VASP 6.6.1 calculations at the PBE level gave the surface energy, band gap and work function of the 17 films that contain antimony listed here.

| crystal | crystal structure | film | surface energy (J/m²) | band gap (eV) | work function (eV) |
|---|---|---|---|---|---|
| HfZnSb2(11-20) | R3m | 9.0 Å | -0.32 | 0.0 | 4.543 |
| Ti4InSbC2(11-20) | P-6m2 | 8.0 Å | 1.82 | 0.0 | 3.752 |
| InPd2Sb(100) | Pmma | 7.9 Å | 0.50 | 0.0 | 4.408 |
| RuSb2(100) | Pnnm | 12.0 Å | 1.60 | 0.0 | 4.534 |
| In2Ni3Sb2(001) | C2/m | 10.3 Å | 0.85 | 0.0 | 4.455 |
| Ga2Ni3Sb2(001) | C2/m | 10.3 Å | 0.57 | 0.0 | 4.108 |
| PdBiSb(001) | P-1 | 19.0 Å | 0.33 | 0.0 | 3.945 |
| Cu3SbSe4(100) | I-42m | 14.3 Å | 0.49 | 0.0 | 5.014 |
| Ga2BiSb(11-20) | R3m | 6.7 Å | 0.39 | 0.0 | 4.328 |
| Mn2AlSb(001) | P2_1 | 14.8 Å | 1.00 | 0.0 | 4.145 |
| Al2Ni3Sb2(010) | Cm | 9.8 Å | 1.13 | 0.0 | 4.603 |
| BaSb2(010) | C2/m | 5.1 Å | 0.25 | 0.0 | 3.822 |
| CoSbS(100) | Pmn2_1 | 7.3 Å | 1.01 | 0.0 | 4.785 |
| AlGaBiSb(11-20) | R3m | 6.7 Å | 0.42 | 0.0 | 4.502 |
| FeSb(11-20) | NiAs type | 4.0 Å | 0.90 | 0.0 | 4.324 |
| Ru2SbP(100) | Pmn2_1 | 7.9 Å | 1.16 | 0.0 | 4.662 |
| LiPd2Sb(110) | Heusler | 4.5 Å | 0.64 | 0.0 | 3.883 |

Ti4InSbC2(11-20) has the highest surface energy in the table (1.82 J/m²), and HfZnSb2(11-20) has the lowest (-0.32 J/m²). Across these entries, surface energy and work function vary without a clear connection.